Calculated values of distance to the site's neighbours, density of states near the Fermi level and change in volume per atom for 9 point defects in crystals that contain antimony are given below. All runs used PBE in VASP 6.6.1.

```
crystal,crystal structure,defect,mean distance to neighbours (Å),DOS within 0.4 eV of the Fermi level (states/eV per atom),change in volume (%)
CrSb2,I4/mcm,"Ge-doped, cell of 24 atoms",2.8097,0.7,-1.90
MnNi2Sb,Heusler,12.5% Li,2.6629,0.5,1.26
PtSb,NiAs type,"Au-doped, cell of 32 atoms",2.8564,0.5,0.78
AlInSbN,R3m,"Ge-doped, cell of 28 atoms",2.5210,0.2,-2.26
GaInSbP,R3m,"Cd-doped, cell of 28 atoms",2.7211,0.2,0.13
Ga3Sb2As,P3m1,"N-doped, cell of 24 atoms",2.1346,0.1,-4.52
AlInSbP,P3m1,11.1% Mg,2.6615,0.1,-1.29
Ga2InSb2As,P3m1,"Te-doped, cell of 24 atoms",2.8783,0.1,1.07
GaInSb2,R3m,6.25% Te,2.9567,0.1,1.10
```

The largest distance to the site's neighbours in the table was found for GaInSb2 with 6.25% Te, at 2.9567 Å. The smallest distance to the site's neighbours was that of N-doped Ga3Sb2As, at 2.1346 Å. A larger distance to the site's neighbours tended to go with a larger change in volume per atom in this table. Against this tendency, the change in volume per atom of Au-doped PtSb (0.78 %) was smaller than that of MnNi2Sb with 12.5% Li (1.26 %), even though Au-doped PtSb had the larger distance to the site's neighbours (2.8564 Å against 2.6629 Å). MnNi2Sb with 12.5% Li and AlInSbP with 11.1% Mg had nearly the same distance to the site's neighbours (2.6629 Å and 2.6615 Å) but clearly different values of change in volume per atom (1.26 % and -1.29 %).